## Effective electron mass and minimum direct gap in a set of crystals of space group Cm

To get a feel for how such data can be read, we start from a table of 8 crystals of space group Cm. Their effective electron mass and minimum direct gap were calculated with revTPSS in VASP. For these calculations we started from crystal structures that had been relaxed with r2SCAN. The mean atomic mass is listed only for comparison, since it can be found from the formula without any calculation.

| crystal | mean atomic mass (u) | electron mass (mₑ) | minimum direct gap (eV) |
|---|---|---|---|
| TaNbAl2O8 | 38 | 1.43 | 4.040 |
| Al2Ga3InN6 | 38 | 0.18 | 1.546 |
| Mg5Zn3Se4S4 | 48 | 0.20 | 2.121 |
| Sc2Cd3SnO8 | 48 | 0.29 | 1.255 |
| TaNb3N4 | 64 | 0.47 | 0.684 |
| Al2Ga3InAs6 | 69 | 0.07 | 0.722 |
| Zn3Cd5Se4S4 | 75 | 0.11 | 0.918 |
| Al2InSb2As | 81 | 0.08 | 0.737 |

Reading down the column, we find that the effective electron mass is largest for TaNbAl2O8, at 1.43 mₑ, and smallest for Al2Ga3InAs6, at 0.07 mₑ. In most cases, the crystal with the higher mean atomic mass of a pair is also the one whose effective electron mass is smaller, so one property tends to fall as the other rises. We should not expect the rule to hold for every pair. For TaNb3N4 and Al2Ga3InN6, the mean atomic mass values are 64 u and 38 u, so TaNb3N4 has the higher one, but the effective electron mass values are 0.47 mₑ and 0.18 mₑ, and the effective electron mass of TaNb3N4 is larger. It can also help to split the table into groups. The 3 crystals that contain indium have a mean effective electron mass of 0.11 mₑ, while the rest have a mean of 0.50 mₑ.